### Calculated volume per atom, maximum zone-centre phonon frequency without LO shift and minimum optical phonon frequency of crystals that contain phosphorus

The following values of volume per atom, maximum zone-centre phonon frequency without LO shift and minimum optical phonon frequency were obtained from rev-vdW-DF2 calculations in Quantum ESPRESSO 7.5 for 7 crystals that contain phosphorus.

```
crystal  structure  volume per atom (Å³)  max. phonon at Γ, no LO shift (cm⁻¹)  min. optical phonon at Γ (cm⁻¹)
BP            Fmm2                 16.47                                 956.6                              255
B2PN          Amm2                 12.29                                1237.4                              121
P2O3         Fd-3m                 16.84                                 869.0                               88
P2Te2Se       R-3m                 24.39                                 315.6                               61
PCl3          P6_3                 28.71                                 474.5                               52
GaP           Fmm2                 23.89                                 428.0                             -158
LiPO2         P4mm                 11.21                                 586.4                             -326
```

As a general tendency, the maximum zone-centre phonon frequency without LO shift is lower where the volume per atom is larger. An exception is found in BP and LiPO2: although the volume per atom of BP is larger (16.47 Å³ against 11.21 Å³), its maximum zone-centre phonon frequency without LO shift is higher than that of LiPO2 (956.6 cm⁻¹ against 586.4 cm⁻¹). The largest volume per atom in the table belongs to PCl3, at 28.71 Å³, and the smallest to LiPO2, at 11.21 Å³. Where the table gives a negative phonon frequency, the frequency is in fact imaginary. This means the structure cannot be regarded as stable in this form.